## Table of distance to the site's neighbours and change in volume per atom: point defects in crystals that contain yttrium

This page collects calculated values of distance to the site's neighbours and change in volume per atom for 14 point defects in crystals that contain yttrium. All calculations were carried out in the unnamed code with PBEsol.

```
crystal        crystal structure                      defect  mean distance to neighbours (Å)  change in volume (%)
Y2Si2O7                   P2_1/m  Sb-doped, cell of 44 atoms                            1.972                 1.493
YAlO3                        R32                     16.7% N                            2.094                 2.074
Y3Sc4N7                     C2/m  Mn-doped, cell of 42 atoms                            2.174                −1.419
Y8C3N                       R-3m                    3.12% Hf                            2.198                −1.067
Y2ZnNiO6                     R-3  Cd-doped, cell of 40 atoms                            2.211                 3.773
YZrN2                       R-3m  Hf-doped, cell of 28 atoms                            2.258                −0.233
Y3ScAl4In4N12               P3m1   S-doped, cell of 24 atoms                            2.486                 4.556
YCo2Ge2                   I4/mmm  In-doped, cell of 25 atoms                            2.503                 2.308
Y2Sc2InN5                    R3m  Si-doped, cell of 30 atoms                            2.591                 4.324
YS2                         C2/m  Zr-doped, cell of 24 atoms                            2.652                −2.139
Y4TeSe2                     R-3m                       25% P                            2.752                −0.411
ErYCu2                   Heusler  Au-doped, cell of 32 atoms                            2.997                 1.080
Y2Sc2Si3                   P-6m2  Sb-doped, cell of 28 atoms                            3.088                 3.070
YMgCu                      P-62m                    16.7% Lu                            3.112                −0.876
```

Among the crystals listed, S-doped Y3ScAl4In4N12 has the largest change in volume per atom, at 4.556 %, while Zr-doped YS2 has the smallest, at −2.139 %. The distance to the site's neighbours and the change in volume per atom appear to be unrelated for the crystals considered here. Although their distances to the site's neighbours are almost equal, at 3.088 Å and 3.112 Å, Sb-doped Y2Sc2Si3 and YMgCu with 16.7% Lu differ markedly in change in volume per atom: 3.070 % against −0.876 %. A mean change in volume per atom of 2.633 % is found for the 4 crystals that contain scandium, against 0.600 % for all other entries.